In this experiment the formation energy, density of states near the Fermi level and net spin moment per atom of 14 crystals that contain iron were computed with PBEsol, and the unnamed code was used for all runs. The table collects the results.

```
crystal     structure  formation energy (eV/atom)  DOS within 0.2 eV of the Fermi level (states/eV per atom)  net moment per atom (μB)
TmInFe2       Heusler                       0.151                                                        2.3                     1.403
Fe4C3O           R-3m                       0.070                                                        0.9                     0.368
MnFe5            C2/m                       0.042                                                        1.1                     1.891
Mn3FeNiPd3       Imm2                       0.018                                                        0.8                     2.008
Fe4Co3Rh       P4/mmm                       0.006                                                        0.8                     2.182
MnFe2Ni5         C222                      -0.006                                                        1.0                     1.423
ZnFeCo2       Heusler                      -0.043                                                        0.7                     1.188
Fe4CoNi5       P4/mmm                      -0.044                                                        0.7                     1.471
GaFe6Ge2        P-62m                      -0.084                                                        0.9                     1.351
Fe2Ni2N        P4/mmm                      -0.089                                                        1.0                     1.177
MnGaFeAs         P2_1                      -0.176                                                        0.7                     0.750
GaFeCo2       Heusler                      -0.240                                                        0.3                     1.248
BiFeO3            R3m                      -1.204                                                        0.6                     0.615
BaHfFe2O6      P4/mmm                      -2.027                                                        0.5                     0.408
```

The density of states near the Fermi level and the formation energy move mostly in the same direction: a higher density of states near the Fermi level usually goes with a higher formation energy. The density of states near the Fermi level of Fe2Ni2N is higher than that of Mn3FeNiPd3, 1.0 states/eV per atom compared with 0.8 states/eV per atom, and still its formation energy is lower: -0.089 eV/atom for Fe2Ni2N, 0.018 eV/atom for Mn3FeNiPd3. The tendency is broken by MnFe2Ni5 and Fe4C3O as well. Here the higher density of states near the Fermi level belongs to MnFe2Ni5, 1.0 states/eV per atom as opposed to 0.9 states/eV per atom, whereas the formation energy is lower for MnFe2Ni5 (-0.006 eV/atom) than for Fe4C3O (0.070 eV/atom). Of all crystals in the table, TmInFe2 has the highest density of states near the Fermi level, at 2.3 states/eV per atom, and GaFeCo2 the lowest, at 0.3 states/eV per atom.